On the band gaps of crystals that contain oxygen

Calculations with vdW-DF-cx in SIESTA gave the band gaps of 10 crystals that contain oxygen, which are collected in the table below. The structures used here had previously been relaxed with PBE. The mean atomic mass was determined from the chemical formula and not from the calculations.

```
crystal    structure  band gap (eV)  mean atomic mass (u)
RuBiO3           R3c           0.00                 71.61
LuTaO4          P2/c           4.19                 69.99
LuYO3           P3m1           3.99                 62.37
HfCd2SnO6       I4/m           1.08                 61.80
KSrHfBiO6      F-43m           1.02                 61.02
La3YO6           R-3           3.87                 60.16
Zr2HfO6        P-3m1           3.29                 50.77
Si2SnPbO8       Pmmm           0.00                 42.51
SiGeO4        C222_1           4.14                 27.45
MnNiC2O6         R-3           1.02                 23.36
```

With almost the same mean atomic mass (62.37 u against 61.80 u), LuYO3 and HfCd2SnO6 still differed markedly in band gap (3.99 eV against 1.08 eV). The values did not reveal any clear connection between the mean atomic mass and the band gap.